## Summary of density of states near the Fermi level and work function for films with (001) faces

The table below gives the calculated density of states near the Fermi level and work function of 12 films with (001) faces, obtained with PBE in CP2K 2026.2.

```
crystal	crystal structure	film	DOS within 0.2 eV of the Fermi level (states/eV per atom)	work function (eV)
Ta3SiGe5(001)	C2	13.5 Å	0.54	4.462
Ta2Mo3(001)	–	8 Å, Ta at the surface	1.17	4.050
WSiGe(001)	Cmcm	7.0 Å	0.59	4.498
VPt2(001)	Immm	4.2 Å	1.91	5.480
CrGeTe2(001)	Pnnm	6.1 Å	0.46	4.573
IrTe2(001)	Pa-3	9.8 Å	0.55	4.546
Ta3In(001)	–	13 Å, In at the surface	0.76	3.614
InAuSn(001)	C2/m	5.8 Å	0.54	4.161
PdGe(001)	Pnma	6.3 Å	0.52	4.356
RhO2(001)	rutile	7.8 Å	0.90	5.566
Ta3Si4Ge2(001)	C222	20.0 Å	0.55	4.445
Ti2Nb3C5(001)	–	11 Å, Ti at the surface	0.42	4.037
```

The values give no clear sign that density of states near the Fermi level and work function are connected in this set. Of the crystals listed, 4 contain tantalum. Their mean work function is 4.143 eV, compared with 4.652 eV for the rest.